Using VASP, the maximum gap near the Fermi level and maximum atomic spin moment of the 6 point defects in crystals that contain zinc collected in this table were computed with DD-RSH-CAM. Structural relaxation had been carried out separately with r2SCAN, prior to the calculations reported here.

| crystal | crystal structure | defect | max. gap near the Fermi level (eV) | max. spin moment of an atom (μB) |
|---|---|---|---|---|
| Cu2ZnSnS4 | I-4 | Pd-doped, cell of 32 atoms | 0.648 | 0.00 |
| ZnSe | wurtzite | Ag-doped, cell of 36 atoms | 2.187 | 0.11 |
| MgZnSe2 | I-42d | Ag-doped, cell of 32 atoms | 2.293 | 0.15 |
| ZnO | wurtzite | Pt-doped, cell of 36 atoms | 2.808 | 1.40 |
| ZnS | wurtzite | Hf-doped, cell of 36 atoms | 3.181 | 1.09 |
| ZnSiO3 | R-3 | In-doped, cell of 40 atoms | 5.361 | 0.16 |

In most cases, a larger maximum gap near the Fermi level goes together with a larger maximum atomic spin moment. This does not hold for In-doped ZnSiO3 compared with Pt-doped ZnO. With a larger maximum gap near the Fermi level, 5.361 eV versus 2.808 eV, In-doped ZnSiO3 nonetheless has a smaller maximum atomic spin moment, 0.16 μB versus 1.40 μB. Among these crystals, Pt-doped ZnO has the largest maximum atomic spin moment, 1.40 μB, and Pd-doped Cu2ZnSnS4 the smallest maximum atomic spin moment, 0.00 μB.